Using PBE0@PBE in GPAW, the maximum atomic spin moment and gap between filled and empty levels were calculated for 6 hydrogen vacancies, and these values make up the table below. All calculations were done on structures that had previously been relaxed with PBEsol.

```
crystal    crystal structure                                     defect  max. spin moment of an atom (μB)  gap between filled and empty levels (eV)
Sr2MgH6                P-3m1                H vacancy, cell of 26 atoms                               0.0                                      1.80
Sr2H2BrCl               P4mm                H vacancy, cell of 23 atoms                               0.0                                      2.22
NaBH4               P4_2/nmc                H vacancy, cell of 23 atoms                               0.1                                      3.26
CsPH2O4               P2_1/m  H vacancy (1-fold site), cell of 31 atoms                               0.3                                      2.96
CsHF2                 I4/mcm                H vacancy, cell of 31 atoms                               0.4                                      5.08
NaHO                    Pbcm                H vacancy, cell of 23 atoms                               0.5                                      3.12
```

The two ends of the range of gap between filled and empty levels are the H vacancy in CsHF2, with the largest gap between filled and empty levels of 5.08 eV, and the H vacancy in Sr2MgH6, with the smallest gap between filled and empty levels of 1.80 eV. The maximum atomic spin moment and the gap between filled and empty levels appear to be linked, since a larger maximum atomic spin moment generally comes with a larger gap between filled and empty levels in this set. When the H vacancy in CsPH2O4 and the H vacancy in NaBH4 are compared, the tendency is reversed: the H vacancy in CsPH2O4 has the larger maximum atomic spin moment, 0.3 μB against 0.1 μB, yet its gap between filled and empty levels is smaller, 2.96 eV against 3.26 eV.